The following table gives the mean nearest-neighbour distance, effective electron mass and effective hole mass of 10 crystals that contain phosphorus, as calculated in the unnamed code with r2SCAN+D4.

```
crystal      structure  mean nearest-neighbour distance (Å)  electron mass (mₑ)  hole mass (mₑ)
In2AsP           I-42d                               2.5741                0.04           0.106
In3AsP2          I-4m2                               2.5687                0.05           0.127
AlIn2AsP2         P3m1                               2.4717                0.10           0.198
Al3GaAs2P2         P-1                               2.3595                0.26           0.208
Al2AsP          P2_1/m                               2.3636                0.22           0.210
Ga2In5P7           R3m                               2.4672                0.18           0.213
Al5Ga3As4P4         Cm                               2.3575                0.24           0.246
AlGa4InP6           R3                               2.3677                0.17           0.307
B6P5N             P31m                               1.7961                0.32           0.366
B3P2N           Cmc2_1                               1.7109                0.36           0.517
```

Of the crystals in the table, In2AsP has the largest mean nearest-neighbour distance, at 2.5741 Å, and B3P2N has the smallest, at 1.7109 Å. The mean nearest-neighbour distance and the effective electron mass mostly move in opposite directions. A crystal with a larger mean nearest-neighbour distance usually has a smaller effective electron mass. One exception: Al3GaAs2P2 has a larger mean nearest-neighbour distance than Al5Ga3As4P4 (2.3595 Å against 2.3575 Å), while the effective electron mass of Al3GaAs2P2 is larger (0.26 mₑ against 0.24 mₑ).